Calculated band gaps of crystals of two elements

Calculations with LDA in FLEUR were carried out for 8 crystals of two elements. The table gives the resulting band gaps. All calculations were performed on structures that had been relaxed beforehand with rVV10. Mean atomic masses are included for reference. They follow from the formula and are not outputs of the calculations.

\begin{tabular}{lrrr}
\hline
crystal & structure & mean atomic mass (u) & band gap (eV) \\
\hline
BN & Fmm2 & 12.4 & 3.31 \\
SiC & zinc blende & 20.0 & 1.33 \\
AlN & wurtzite & 20.5 & 4.00 \\
V2O5 & P-1 & 26.0 & 1.67 \\
NiCl2 & P4/mmm & 43.2 & 0.00 \\
SnS2 & P4\_2/nmc & 60.9 & 0.49 \\
GeTe & wurtzite & 100.1 & 0.46 \\
HfSe2 & P6\_3/mmc & 112.1 & 0.00 \\
\hline
\end{tabular}

Across the table, the band gap tends to decrease as the mean atomic mass increases, though not in every case. Not every pair follows the trend, however. GeTe has a higher mean atomic mass than NiCl2, with 100.1 u compared with 43.2 u, but its band gap of 0.46 eV is larger than the 0.00 eV of NiCl2.